Crystals that contain zinc, calculated minimum optical phonon frequency and Poisson's ratio

For 12 crystals that contain zinc, the minimum optical phonon frequency and Poisson's ratio below were calculated with SevenNet-0+D3(BJ) using SevenNet 0.13.0. The mean atomic mass is not calculated but follows from the formula.

```
crystal,structure,min. optical phonon at Γ (cm⁻¹),Poisson's ratio,mean atomic mass (u)
MgZnAl4O8,F-43m,192,0.294,23
Zn4Si3GeN8,P1,133,0.285,33
Zn4SiSnO8,F-43m,83,0.382,38
Zn3CdO4,Cm,63,0.391,47
MgZnIn4O8,F-43m,69,0.343,48
ZnAl2Se2S2,Cmm2,85,0.290,49
ZnCdCl4,P2/m,54,0.294,53
MgHf2ZnO6,R3,112,0.333,54
ZnCdBr4,C2/m,49,0.297,83
Zn2BeCdTe2Se2,Cmm2,45,0.370,83
Sr2ZnBiP,P2_1/m,31,0.314,96
MnZnCd2Te4,Cm,28,0.400,107
```

The minimum optical phonon frequency is highest for MgZnAl4O8 and lowest for MnZnCd2Te4, at 192 cm⁻¹ and 28 cm⁻¹. Where the mean atomic mass is higher, the minimum optical phonon frequency is mostly lower. MgHf2ZnO6 and Zn3CdO4 run against the tendency. MgHf2ZnO6 has the higher mean atomic mass, 54 u against 47 u, yet the higher minimum optical phonon frequency, 112 cm⁻¹ against 63 cm⁻¹. Crystals that contain magnesium (3 in the table) average 124 cm⁻¹ in minimum optical phonon frequency, the remaining ones 63 cm⁻¹. Some of these crystals exist only on paper, and calculations of this kind do not show whether all of them can be made.